# Calculated minimum direct gaps for crystals that contain cadmium

We used GPAW with RPBE to calculate the minimum direct gaps of 12 crystals that contain cadmium. The table shows what came out. All crystal structures come from an earlier relaxation with PBEsol. We did not need any calculation for the mean atomic mass, because it comes straight from the formula.

| crystal | structure | minimum direct gap (eV) | mean atomic mass (u) |
|---|---|---|---|
| ZnCd2Te3 | Cmc2_1 | 1.04 | 112.2 |
| MgCd4O5 | I-4 | 0.41 | 55.4 |
| ZnCdSeS | Pmc2_1 | 1.23 | 72.2 |
| CdZnS2 | R3m | 1.56 | 60.5 |
| CdZnS2 | Cm | 1.73 | 60.5 |
| CdPb2SeS2 | P-3m1 | 0.89 | 111.7 |
| MgCdTe2 | R3m | 1.53 | 98.0 |
| Mn4ZnCdO8 | F222 | 0.97 | 37.5 |
| CdSe | wurtzite | 0.82 | 95.7 |
| ZnCd3Se2S2 | P3m1 | 0.88 | 78.1 |
| Cd3TeO6 | P2_1/c | 0.69 | 56.1 |
| Lu2CdS4 | spinel | 1.18 | 84.4 |

The minimum direct gap ranges from 0.41 eV for MgCd4O5 up to 1.73 eV for CdZnS2 (Cm). In this table we could not see any clear relation between the minimum direct gap and the mean atomic mass. On average, the minimum direct gap is 0.69 eV for the 3 crystals that contain oxygen and 1.21 eV for the rest. CdPb2SeS2 and ZnCd3Se2S2 have nearly the same minimum direct gap (0.89 eV and 0.88 eV), but their mean atomic masses are clearly different (111.7 u and 78.1 u).